## The work function and density of states near the Fermi level of films that contain strontium

The table below lists the work function and density of states near the Fermi level of 13 films that contain strontium, calculated with PBEsol in VASP.

| crystal | crystal structure | film | work function (eV) | DOS within 0.2 eV of the Fermi level (states/eV per atom) |
|---|---|---|---|---|
| SrRuO3(001) | Pnma | 11.1 Å | 4.52 | 0.9 |
| Sr2NbRuO6(100) | I4/m | 8.4 Å | 4.03 | 0.4 |
| SrAu2As2(100) | P4/nmm | 4.5 Å | 3.94 | 0.4 |
| Sr3La2Si10(11-20) | – | 10 Å, La at the surface | 3.87 | 0.4 |
| SrNiAgAs2(100) | I-4m2 | 8.5 Å | 3.85 | 0.5 |
| SrPdAs(11-20) | P6_3/mmc | 8.5 Å | 3.78 | 0.9 |
| SrBi3(111) | Cu3Au type | 14.4 Å | 3.70 | 0.6 |
| SrYCoO4(100) | I4mm | 7.4 Å | 3.38 | 0.4 |
| BaSrRuO4(100) | I4mm | 9.7 Å | 3.03 | 0.7 |
| SrZn2N2(110) | P2/m | 5.1 Å | 2.88 | 0.1 |
| BaSr(010) | Cmmm | 10.1 Å | 2.58 | 1.2 |
| Sr2CrO4(001) | I4/mmm | 18.8 Å | 2.54 | 0.4 |
| Ba2Sr7(10-11) | – | 10 Å, Sr at the surface | 2.50 | 1.5 |

Among these crystals, Ba2Sr7(10-11) has the highest density of states near the Fermi level, at 1.5 states/eV per atom, and SrZn2N2(110) the lowest, at 0.1 states/eV per atom. The values in the table reveal no clear connection between work function and density of states near the Fermi level. The 3 crystals that contain barium have a mean density of states near the Fermi level of 1.1 states/eV per atom, while the others average 0.5 states/eV per atom.